**Point defects in crystals that contain tin: distance to the site's neighbours, change in volume per atom and density of states near the Fermi level**

The table holds calculated distance to the site's neighbours, change in volume per atom and density of states near the Fermi level for 6 point defects in crystals that contain tin. All runs used PBE in the unnamed plane-wave code.

| crystal | crystal structure | defect | mean distance to neighbours (Å) | change in volume (%) | DOS within 0.4 eV of the Fermi level (states/eV per atom) |
|---|---|---|---|---|---|
| VSn2 | Fddd | 12.5% Sb | 3.28 | -0.28 | 0.70 |
| Cu5AuSn2 | Amm2 | 12.5% Pb | 2.93 | 1.13 | 0.28 |
| Mn2HgSn | Pmmm | Al-doped, cell of 32 atoms | 2.86 | -1.70 | 0.66 |
| ZnNiSn2 | P-3m1 | 11.1% Ag, −2% biaxial strain in the (0001) plane | 2.81 | 0.92 | 0.39 |
| CuAuSn8 | C222 | Fe-doped, cell of 40 atoms | 2.71 | -1.04 | 0.45 |
| Si4GeSn3 | Cm | As-doped, cell of 32 atoms | 2.58 | 0.40 | 0.13 |

For density of states near the Fermi level, the range runs from 0.13 states/eV per atom for As-doped Si4GeSn3 up to 0.70 states/eV per atom for VSn2 with 12.5% Sb. Crystals with a larger change in volume per atom mostly have a lower density of states near the Fermi level, though not in every case. VSn2 with 12.5% Sb and Al-doped Mn2HgSn do not fit the tendency. With -0.28 % against -1.70 %, VSn2 with 12.5% Sb has the larger change in volume per atom, while its density of states near the Fermi level of 0.70 states/eV per atom is higher than the 0.66 states/eV per atom of Al-doped Mn2HgSn.